Using PET-OMat-S+D3(BJ) in UPET, we calculated the mean nearest-neighbour distance and density of 10 crystals that contain gallium, which the table below summarizes. The mean atomic mass follows from the formula alone and does not depend on the calculations.

| crystal | mean nearest-neighbour distance (Å) | mean atomic mass (u) | density (g/cm³) |
|---|---|---|---|
| GaAsTeSe2 (Cm) | 2.6428 | 86.04 | 6.09 |
| GaInTeSe (P-6m2) | 2.6161 | 97.78 | 5.51 |
| AlGa3Cd2Se8 (C2) | 2.4571 | 78.05 | 5.08 |
| Al3Ga2InP6 (Cm) | 2.3685 | 43.42 | 3.43 |
| GaP (wurtzite) | 2.3561 | 50.35 | 4.14 |
| Al3Ga5S8 (P3m1) | 2.3323 | 42.88 | 3.34 |
| Y2ScGaN4 (C2/m) | 2.2580 | 43.56 | 5.81 |
| Ga5InN6 (P3m1) | 1.9661 | 45.62 | 6.22 |
| TaNb3Ga4O16 (C2) | 1.9360 | 41.44 | 6.31 |
| GaPO4 (P3_121) | 1.5940 | 27.45 | 3.53 |

Where the mean nearest-neighbour distance is larger, the mean atomic mass is usually higher too. The trend does not hold for Al3Ga2InP6 and Ga5InN6. Although the mean nearest-neighbour distance of Al3Ga2InP6 is larger (2.3685 Å compared with 1.9661 Å), its mean atomic mass is lower, at 43.42 u against 45.62 u.